For 6 crystals of space group Pa-3 I computed the estimated Vickers hardness and transverse speed of sound using PBEsol as implemented in VASP 6.6.1. The values are collected below.

```
crystal	estimated Vickers hardness (GPa)	transverse speed of sound (km/s)
GaP	8.8	3.6
AlP	7.5	4.4
GaAs	6.6	2.8
AlAs	6.4	3.2
AlSb	4.6	2.5
InAs	4.0	2.1
```

There is a tendency for the transverse speed of sound to be higher in crystals whose estimated Vickers hardness is higher, but it does not hold for every pair. Compare GaP with AlP: the first has the higher estimated Vickers hardness (8.8 GPa against 7.5 GPa) and still the lower transverse speed of sound (3.6 km/s against 4.4 km/s). Mean transverse speed of sound: 2.7 km/s over the 3 crystals that contain arsenic, 3.5 km/s over the rest. In this set the transverse speed of sound is lowest for InAs (2.1 km/s) and highest for AlP (4.4 km/s). Along AlAs 3.2 km/s, GaAs 2.8 km/s, InAs 2.1 km/s, each step down the group lowers the transverse speed of sound.